## Table of minimum direct gaps for crystals that contain aluminium

Here we list minimum direct gaps for 9 crystals that contain aluminium. The calculations used PBE and were run in FLEUR. The structures used here come from an earlier relaxation with PBEsol. Unlike the other values, the mean atomic mass does not come from the calculations. It is fixed by the formula.

```
crystal	structure	minimum direct gap (eV)	mean atomic mass (u)
Sc2AlN3	P-3m1	1.8	26
GaAlN2	P-6m2	1.9	31
MgAlInO4	R3m	2.9	33
Al2GaP3	Imm2	1.9	36
AlGa3In2P6	Cm	1.3	54
AlBiO3	R3c	3.0	57
Al4SbAs3	Amm2	0.8	57
GaAlAs2	P-4m2	1.1	62
LaAlPbO4	I4mm	2.4	62
```

The minimum direct gap is largest for AlBiO3 and smallest for Al4SbAs3. The values are 3.0 eV and 0.8 eV. Knowing the mean atomic mass of a crystal here does not help predict its minimum direct gap. Mean minimum direct gap: 2.8 eV for the 3 crystals that contain oxygen, 1.5 eV for the others.